### Crystals of space group P-4m2: elastic constant C13, Debye temperature and shear modulus

Elastic constant C13, Debye temperature and shear modulus were calculated for 9 crystals of space group P-4m2 with PBEsol in the unnamed code and are collected below. Note on mean atomic mass: derived from the formula only.

| crystal | mean atomic mass (u) | C13 (GPa) | elastic Debye temperature (K) | shear modulus (GPa) |
|---|---|---|---|---|
| AlRuN2 | 39.0 | 217.3 | 524 | 71.83 |
| Ti2Al2Cu2PtIr | 83.0 | 176.6 | 306 | 47.35 |
| Al2Ni3Cu3 | 52.6 | 154.4 | 476 | 79.59 |
| VAlN2 | 26.5 | 145.0 | 587 | 61.17 |
| ZrTiCo2Sb2 | 83.4 | 83.3 | 412 | 82.75 |
| GaIn3As2N2 | 74.0 | 73.0 | 248 | 24.81 |
| Ga3CuP2Se2 | 61.6 | 60.2 | 343 | 39.65 |
| Lu2O3 | 79.6 | 58.0 | 315 | 48.44 |
| AgInTe2 | 119.5 | 39.0 | 157 | 13.64 |

The highest Debye temperature belongs to VAlN2 (587 K) and the lowest to AgInTe2 (157 K). Where the Debye temperature is higher, the shear modulus is mostly higher too. VAlN2 and ZrTiCo2Sb2 go against the trend. Debye temperature: 587 K and 412 K. Shear modulus: 61.17 GPa and 82.75 GPa, so the shear modulus of VAlN2 is lower. Mean Debye temperature: 473 K for the 4 crystals that contain aluminium, 295 K for the others.